# Computed ionisation energy, electron affinity and band gap in films that contain gallium

For 11 films that contain gallium, the ionisation energy, electron affinity and band gap were calculated with r2SCAN, using VASP 6.6.1. The values are collected below. Before these calculations, the structures had been relaxed with PBEsol.

```
crystal	crystal structure	film	ionisation energy (eV)	electron affinity (eV)	band gap (eV)
Al2Ga3P5(11-20)	R3m	7.7 Å	5.774	4.2	1.53
Al2GaIn3As3P3(010)	Cm	12.3 Å	5.462	4.0	1.43
AlGaPN(11-20)	P3m1	7.0 Å	5.432	3.8	1.64
Ga4InSbAs4(11-20)	R3m	4.1 Å	5.319	3.6	1.68
GaCuTe2(110)	I-42d	4.2 Å	5.121	3.7	1.43
Al4GaAs5(100)	I-4	13.5 Å	5.105	4.4	0.73
Ga5SbAs4(11-20)	R3m	8.1 Å	5.068	4.0	1.11
GaInSbP(11-20)	P3m1	8.4 Å	5.016	3.9	1.16
Al2GaSb3(010)	Imm2	19.6 Å	4.915	4.0	0.87
GaBSb2(11-20)	R3m	8.0 Å	4.806	4.4	0.44
GaIn4Sb5(100)	Imm2	9.1 Å	4.750	3.8	0.90
```

- The ionisation energy is highest for Al2Ga3P5(11-20) (5.774 eV) and lowest for GaIn4Sb5(100) (4.750 eV).
- In most cases a crystal whose band gap is larger than another's also has an ionisation energy that is higher.
- One case against the tendency: Ga4InSbAs4(11-20) has a band gap of 1.68 eV and Al2Ga3P5(11-20) one of 1.53 eV, but the ionisation energy of Ga4InSbAs4(11-20) (5.319 eV) is lower than that of Al2Ga3P5(11-20) (5.774 eV).
- The 4 crystals that contain phosphorus have a mean ionisation energy of 5.421 eV, the others one of 5.012 eV.